### Calculated Fermi velocity, bulk modulus and Young's modulus of crystals that contain rhodium

We calculate the Fermi velocity, bulk modulus and Young's modulus of 6 crystals that contain rhodium with PBE, using SIESTA 5.4.2, and collect the results in the table below.

| crystal | structure | mean Fermi velocity (×10⁵ m/s) | bulk modulus (GPa) | Young's modulus (GPa) |
|---|---|---|---|---|
| Al2RhOs | Heusler | 7.974 | 220 | 322.01 |
| LiAl2Rh | Heusler | 8.133 | 118 | 152.06 |
| TaCoRhRu | Pmmm | 3.643 | 262 | 343.20 |
| TaCo2Rh | P4/mmm | 2.879 | 252 | 349.17 |
| HfRh3 | Cu3Au type | 4.185 | 219 | 289.62 |
| Al2FeRh | Heusler | 3.942 | 190 | 279.35 |

Of all entries, LiAl2Rh shows the highest Fermi velocity (8.133 ×10⁵ m/s) and TaCo2Rh the lowest (2.879 ×10⁵ m/s). Sort the table by Fermi velocity, and the Young's modulus mostly decreases along it.

The tendency breaks for Al2RhOs and Al2FeRh. With 7.974 ×10⁵ m/s against 3.942 ×10⁵ m/s, the Fermi velocity of Al2RhOs is higher, yet its Young's modulus (322.01 GPa) is higher than that of Al2FeRh (279.35 GPa). Averaged over the 3 crystals that contain aluminium, the Fermi velocity comes to 6.683 ×10⁵ m/s. The other crystals give a mean of 3.569 ×10⁵ m/s. Al2RhOs (7.974 ×10⁵ m/s) and LiAl2Rh (8.133 ×10⁵ m/s) hardly differ in Fermi velocity. Their Young's modulus values, 322.01 GPa and 152.06 GPa, differ clearly.